### Table of lattice parameter c, formation energy and mean nearest-neighbour distance: crystals of space group P31m

For 9 crystals of space group P31m, the lattice parameter c, formation energy and mean nearest-neighbour distance were calculated with AM05, using SIESTA 5.4.2. The values are collected below.

```
crystal        c (Å)  formation energy (eV/atom)  mean nearest-neighbour distance (Å)
Hg3Pb3TeSe2S3  8.162                       -0.31                                 2.68
ZnCd5Te6       7.472                       -0.33                                 2.76
Mg3Zn3Te5Se    7.210                       -0.56                                 2.62
Zn5CdTe6       7.178                       -0.28                                 2.67
Cd3Hg3TeSe2S3  6.924                       -0.42                                 2.57
Zn6Te3Se2S     6.801                       -0.41                                 2.46
Mg3Zn3TeSe5    6.779                       -0.84                                 2.50
Zn3Hg3TeSe2S3  6.646                       -0.47                                 2.42
ScAl2In3N6     5.452                       -0.77                                 1.99
```

The lattice parameter c ranges from 5.452 Å for ScAl2In3N6 up to 8.162 Å for Hg3Pb3TeSe2S3. In most cases a crystal whose mean nearest-neighbour distance is larger than another's also has a lattice parameter c that is larger. One case against the tendency: ZnCd5Te6 has a mean nearest-neighbour distance of 2.76 Å and Hg3Pb3TeSe2S3 one of 2.68 Å, but the lattice parameter c of ZnCd5Te6 (7.472 Å) is smaller than that of Hg3Pb3TeSe2S3 (8.162 Å).